### A table of change in volume per atom, distance to the site's neighbours and density of states near the Fermi level for point defects in crystals that contain platinum

For 9 point defects in crystals that contain platinum, the change in volume per atom, distance to the site's neighbours and density of states near the Fermi level were calculated with optB88-vdW, using CP2K. The results are gathered in the table below.

| crystal | crystal structure | defect | change in volume (%) | mean distance to neighbours (Å) | DOS within 0.4 eV of the Fermi level (states/eV per atom) |
|---|---|---|---|---|---|
| PtSi | Pnma | 25% Ag | 3.75 | 2.786 | 0.316 |
| AlPt3 | Cu3Au type | Pb-doped, cell of 32 atoms | 2.48 | 2.903 | 0.604 |
| HfPtTeSe3 | Pm | 8.33% I | 2.44 | 2.904 | 0.339 |
| NiPtSi2 | P4mm | 25% Au | 1.79 | 2.567 | 0.348 |
| Ni4Pt3SiGe3 | P3m1 | 11.1% Sb | 1.58 | 2.679 | 0.411 |
| PtSeS | P3m1 | 8.33% P | -1.58 | 2.418 | 0.184 |
| Pt4Se7S | Pm | 7.14% As | -2.04 | 2.549 | 0.220 |
| TiPt2SnSe8 | P3m1 | Al-doped, cell of 48 atoms | -2.24 | 2.602 | 0.318 |
| PtSnSe4 | P-3m1 | W-doped, cell of 24 atoms | -2.54 | 2.560 | 0.342 |

Of all the crystals listed, HfPtTeSe3 with 8.33% I has the largest distance to the site's neighbours, at 2.904 Å. The smallest distance to the site's neighbours belongs to PtSeS with 8.33% P, at 2.418 Å. If we compare the distance to the site's neighbours with the change in volume per atom, we see a general tendency for a larger distance to the site's neighbours to come with a larger change in volume per atom. The tendency is not without exceptions. Compare HfPtTeSe3 with 8.33% I with PtSi with 25% Ag: the distance to the site's neighbours of HfPtTeSe3 with 8.33% I, 2.904 Å, is larger than the 2.786 Å of PtSi with 25% Ag, and yet the change in volume per atom of HfPtTeSe3 with 8.33% I, 2.44 %, is smaller than that of PtSi with 25% Ag, 3.75 %. NiPtSi2 with 25% Au and W-doped PtSnSe4 have nearly the same distance to the site's neighbours (2.567 Å and 2.560 Å), but clearly different changes in volume per atom: 1.79 % and -2.54 %.